### Calculated substitution energy and gap between filled and empty levels of arsenic-doped crystals that contain antimony

For 10 arsenic-doped crystals that contain antimony, the substitution energy and gap between filled and empty levels were calculated with PBEsol using VASP. The results are given in the table.

```
crystal      crystal structure                             defect  substitution energy (eV)  gap between filled and empty levels (eV)
Sr2Ca2BiSbO               I4mm         As-doped, cell of 35 atoms                      -0.5                                     0.706
GaInSb2                     P1         As-doped, cell of 36 atoms                      -0.2                                     0.033
Ga2SbP                   P-4m2         As-doped, cell of 32 atoms                       0.0                                     0.069
Al2In2SbP3                  Pm         As-doped, cell of 32 atoms                       0.1                                     0.671
Ca3SbN                   Pm-3m         As-doped, cell of 35 atoms                       0.1                                     0.357
Al3Sb2P                   Imm2         As-doped, cell of 30 atoms                       0.2                                     0.794
BiSb3Te6                     –  As-doped, sheet, cell of 30 atoms                       0.7                                     0.000
InSb3Te6                     –  As-doped, sheet, cell of 20 atoms                       0.7                                     0.000
Sb4SeS5                 P2_1/m         As-doped, cell of 40 atoms                       1.4                                     0.000
K3SbTe4                  I-43m         As-doped, cell of 32 atoms                       1.6                                     0.000
```

For the 3 crystals that contain tellurium, the mean gap between filled and empty levels is 0.000 eV. For the remaining crystals it is 0.376 eV. With some exceptions, the crystals with a higher substitution energy are those with a smaller gap between filled and empty levels. One deviation concerns As-doped Al3Sb2P and As-doped GaInSb2: with 0.2 eV against -0.2 eV, As-doped Al3Sb2P has the higher substitution energy, yet its gap between filled and empty levels, 0.794 eV, is larger than the 0.033 eV of As-doped GaInSb2. The defects are treated as neutral. Defect energies are given with respect to exchange of atoms with the pure elements.